Values of density of states near the Fermi level and formation energy were calculated for 12 crystals of three elements using PBEsol in VASP and are tabulated here. The mean atomic mass is not a calculated result but follows directly from the formula.

| crystal | structure | DOS within 0.2 eV of the Fermi level (states/eV per atom) | formation energy (eV/atom) | mean atomic mass (u) |
|---|---|---|---|---|
| La2CdRh2 | P4/mbm | 0.7 | -0.585 | 119 |
| Hf4AlGa3 | Pmmm | 0.7 | -0.422 | 119 |
| La2Cu2I | P-6m2 | 0.8 | -0.654 | 106 |
| Al2CoPt2 | Imm2 | 0.6 | -0.508 | 101 |
| ZrWSe4 | P4/mmm | 1.0 | -0.373 | 98 |
| Cu2AgSn | R-3m | 0.2 | 0.078 | 88 |
| Sn2SeS | P3m1 | 0.1 | -0.387 | 87 |
| AgAsSe2 | R-3m | 0.2 | -0.091 | 85 |
| Ni4BiAs3 | Imm2 | 0.4 | -0.256 | 84 |
| MgZnCu6 | P4/mmm | 0.3 | -0.055 | 59 |
| Al4GaCo5 | P4/mmm | 0.5 | -0.575 | 47 |
| SnSO4 | Cmmm | 0.1 | -0.890 | 36 |

In general, a higher mean atomic mass goes with a higher density of states near the Fermi level in this table. The tendency does not hold for Sn2SeS and Al4GaCo5. Although Sn2SeS has a higher mean atomic mass (87 u against 47 u), its density of states near the Fermi level is lower (0.1 states/eV per atom against 0.5 states/eV per atom). Splitting the table, the 3 crystals that contain tin give a mean density of states near the Fermi level of 0.1 states/eV per atom and the others a mean of 0.6 states/eV per atom.